Crystals of the CdI2 type: density and volume per atom

Calculated here with PBEsol in VASP: density and volume per atom of 8 crystals of the CdI2 type, one row per crystal. The mean atomic mass is not a calculated result but follows directly from the formula.

```
crystal	mean atomic mass (u)	density (g/cm³)	volume per atom (Å³)
W2C	126.56	16.98	12.4
ReP2	82.72	10.01	13.7
PdTe2	120.54	8.38	23.9
PbF2	81.73	7.07	19.2
RuS2	55.06	5.70	16.0
ZrSe2	83.06	5.60	24.6
CeO2	57.37	5.24	18.2
GeI2	108.81	5.17	35.0
```

Range of volume per atom: from 12.4 Å³ for W2C up to 35.0 Å³ for GeI2. Set side by side, volume per atom and density mostly run against each other, a larger volume per atom going with a lower density. An exception is PdTe2 against RuS2. Its volume per atom is larger (23.9 Å³ against 16.0 Å³), yet its density is higher (8.38 g/cm³ against 5.70 g/cm³). Heavier atoms explain it: the mean atomic mass is 120.54 u for PdTe2 and 55.06 u for RuS2. With density equal to mean atomic mass over volume per atom, this makes PdTe2 the denser crystal in spite of its larger volume per atom.